For 7 crystals of space group R3 that contain silicon, the table lists volume per atom and density of states near the Fermi level as calculated at the PBEsol level in VASP. Unlike the other columns, the mean atomic mass is fixed by the formula.

| crystal | volume per atom (Å³) | mean atomic mass (u) | DOS within 0.2 eV of the Fermi level (states/eV per atom) |
|---|---|---|---|
| VCo3Si4 | 11.268 | 42.51 | 0.91 |
| FePt3Si4 | 13.397 | 94.18 | 0.44 |
| Ni3RuSi3Ge | 11.847 | 54.25 | 0.36 |
| Pt3RuSi3Ge | 14.181 | 105.40 | 0.39 |
| Pd4Si3Ge | 14.378 | 72.82 | 0.29 |
| Pd3RuSi3Ge | 13.783 | 72.15 | 0.43 |
| Co3PtSi4 | 11.469 | 60.53 | 0.43 |

The volume per atom ranges from 11.268 Å³ for VCo3Si4 to 14.378 Å³ for Pd4Si3Ge. On the whole, the mean atomic mass rises with the volume per atom, though not for every pair.

The tendency does not hold for Ni3RuSi3Ge and Co3PtSi4. Although Ni3RuSi3Ge has the larger volume per atom, 11.847 Å³ compared with 11.469 Å³, its mean atomic mass of 54.25 u is lower than the 60.53 u of Co3PtSi4. Averaged over the 4 crystals that contain germanium, the volume per atom is 13.547 Å³. For the rest it is 12.045 Å³.